### Calculated effective electron mass and minimum direct gap across crystals of space group Imm2 that contain phosphorus

Calculations with LDA in SIESTA supplied the effective electron mass and minimum direct gap shown here for 6 crystals of space group Imm2 that contain phosphorus. Values of mean atomic mass follow from the formula alone.

\begin{tabular}{lrrr}
\hline
crystal & mean atomic mass (u) & electron mass (mₑ) & minimum direct gap (eV) \\
\hline
Ga2InAs2P & 72.5 & 0.03 & 0.297 \\
AlB7P8 & 21.9 & 0.34 & 0.697 \\
Al2Ga2InP5 & 46.3 & 0.34 & 1.387 \\
Ga2BAs2P & 55.2 & 0.32 & 0.606 \\
In3AsP2 & 80.2 & 0.03 & 0.350 \\
Ga2In3As2P3 & 72.7 & 0.04 & 0.499 \\
\hline
\end{tabular}

Minimum direct gap and effective electron mass tend to rise together here: where the minimum direct gap is larger, the effective electron mass is usually larger too.